This table contains calculated values of effective electron mass and band gap for 16 crystals that contain oxygen. The calculations used SCAN and were carried out in VASP. The geometries are those obtained from an earlier relaxation with r2SCAN. The mean atomic mass follows from the chemical formula and is therefore not an output of the calculations.

| crystal | mean atomic mass (u) | electron mass (mₑ) | band gap (eV) |
|---|---|---|---|
| BaHf2PbO6 (P4/mmm) | 80 | 0.8 | 3.78 |
| BaSrHf2O6 (P4/mmm) | 68 | 0.5 | 4.18 |
| LuInO3 (R-3c) | 68 | 0.3 | 1.86 |
| Sr3ZrHf2O9 (P4/mmm) | 57 | 0.5 | 4.03 |
| Ba3HfTi2O9 (Pmm2) | 55 | 0.9 | 2.54 |
| Cd2Sn3O8 (C2/m) | 55 | 0.2 | 1.72 |
| ZnWO4 (P2/c) | 52 | 1.4 | 3.12 |
| GeSnO4 (P2_1/c) | 43 | 0.2 | 1.70 |
| GeSnO4 (R-3m) | 43 | 0.3 | 2.71 |
| MgZn2CdO4 (R3m) | 41 | 0.2 | 0.72 |
| Mg2ZrHfO6 (Fm-3m) | 41 | 0.3 | 1.37 |
| LaYScAlO6 (R3) | 40 | 1.9 | 5.09 |
| LaMgScO4 (Aem2) | 39 | 1.1 | 3.96 |
| ZrGeO4 (R-3m) | 38 | 0.7 | 5.13 |
| ZrSi4Sn3S2O14 (Pm) | 35 | 0.4 | 1.79 |
| SnSiO4 (Ima2) | 35 | 0.7 | 3.06 |

The largest band gap in the table belongs to ZrGeO4 (5.13 eV), the smallest to MgZn2CdO4 (0.72 eV). Crystals with a larger effective electron mass mostly have a larger band gap as well. Compare Ba3HfTi2O9 (effective electron mass 0.9 mₑ, band gap 2.54 eV) with BaSrHf2O6 (effective electron mass 0.5 mₑ, band gap 4.18 eV). Here the crystal with the larger effective electron mass has the smaller band gap.